# Formation energy, band gap, volume per atom and effective electron mass of crystals that contain bromine

We calculated the formation energy, band gap, volume per atom and effective electron mass of 13 crystals that contain bromine. The method was PBEsol, and the program was VASP 6.6.1.

| crystal | formation energy (eV/atom) | band gap (eV) | volume per atom (Å³) | electron mass (mₑ) |
|---|---|---|---|---|
| CsSrBr3 (Cm) | -2.1262 | 4.2 | 41.4 | 0.36 |
| Cs2IBr (Heusler) | -1.7848 | 4.1 | 42.4 | 0.29 |
| LiMgHBr2 (P2/m) | -1.1089 | 3.6 | 19.8 | 0.52 |
| Cs3LiIBrCl2 (P4/mmm) | -1.6718 | 3.4 | 42.8 | 0.50 |
| BaAlGaBr2O3 (P-62c) | -2.1761 | 2.7 | 18.6 | 0.33 |
| NaCdHBr2 (Pmmm) | -0.8439 | 1.5 | 22.1 | 0.37 |
| K3BaSe2Br (P4/mmm) | -1.4703 | 1.0 | 39.2 | 0.34 |
| In2PBr (Pmn2_1) | -0.2524 | 0.8 | 26.6 | 0.36 |
| Cs2InAgBrCl5 (I4mm) | -1.4121 | 0.6 | 28.7 | 0.24 |
| Cs2SnPbI4Br2 (Pmmm) | -1.2086 | 0.5 | 44.9 | 0.12 |
| Cs2Ge2I3Br3 (Cm) | -1.1380 | 0.5 | 37.5 | 0.11 |
| Ag4BrN (P-43m) | 0.5416 | 0.4 | 22.9 | 0.24 |
| CuAgBr2 (R3m) | -0.3428 | 0.3 | 24.9 | 0.12 |

The band gap and the effective electron mass tend to rise together. A larger band gap usually comes with a larger effective electron mass. NaCdHBr2 and Cs2IBr are a counterexample. With 4.1 eV against 1.5 eV, Cs2IBr has the larger band gap. But its effective electron mass is smaller: 0.29 mₑ, against 0.37 mₑ for NaCdHBr2. LiMgHBr2 has the largest effective electron mass in the table, 0.52 mₑ. Cs2Ge2I3Br3 has the smallest, 0.11 mₑ. The effective electron mass averages 0.20 mₑ over the 3 crystals that contain silver. Over the other crystals it averages 0.33 mₑ.